None of the numbers in this table were measured. They are the volume per atom, longitudinal speed of sound and effective electron mass of 11 crystals of three elements, computed with PBEsol in the unnamed code.

| crystal | structure | volume per atom (Å³) | longitudinal speed of sound (km/s) | electron mass (mₑ) |
|---|---|---|---|---|
| Na5LiC6 | Imm2 | 16.551 | 5.433 | 0.833 |
| Na3ClF2 | C2/m | 15.649 | 4.634 | 0.493 |
| Sr3Si2P4 | C2/c | 24.350 | 5.374 | 0.391 |
| SrCa2O3 | Immm | 15.506 | 5.662 | 0.381 |
| Si8SnC3 | Cm | 15.495 | 8.449 | 0.291 |
| SrMgO2 | P4/mmm | 13.792 | 6.964 | 0.271 |
| Cd5PbS6 | C2/m | 20.574 | 4.366 | 0.239 |
| AlGa5N6 | P3m1 | 11.223 | 7.701 | 0.193 |
| Ga3InN4 | Cm | 12.347 | 6.697 | 0.115 |
| ScInN2 | P4/mmm | 11.905 | 7.371 | 0.114 |
| Al2SbAs | P3m1 | 25.892 | 5.117 | 0.101 |

The volume per atom ranges from 11.223 Å³ for AlGa5N6 up to 25.892 Å³ for Al2SbAs. The longitudinal speed of sound and the volume per atom are broadly linked in an inverse way, in that crystals with a higher longitudinal speed of sound mostly show a smaller volume per atom. Compare Sr3Si2P4 and Na3ClF2: the longitudinal speed of sound is higher for Sr3Si2P4 (5.374 km/s, against 4.634 km/s), while the volume per atom is larger (24.350 Å³, against 15.649 Å³). A further exception appears with Si8SnC3 and Ga3InN4. The longitudinal speed of sound of Si8SnC3 is higher, at 8.449 km/s compared with 6.697 km/s for Ga3InN4, but its volume per atom, 15.495 Å³, is larger than that of Ga3InN4, which is 12.347 Å³. Of the crystals in the table, 3 contain nitrogen. Their mean volume per atom is 11.825 Å³, against 18.476 Å³ for the others.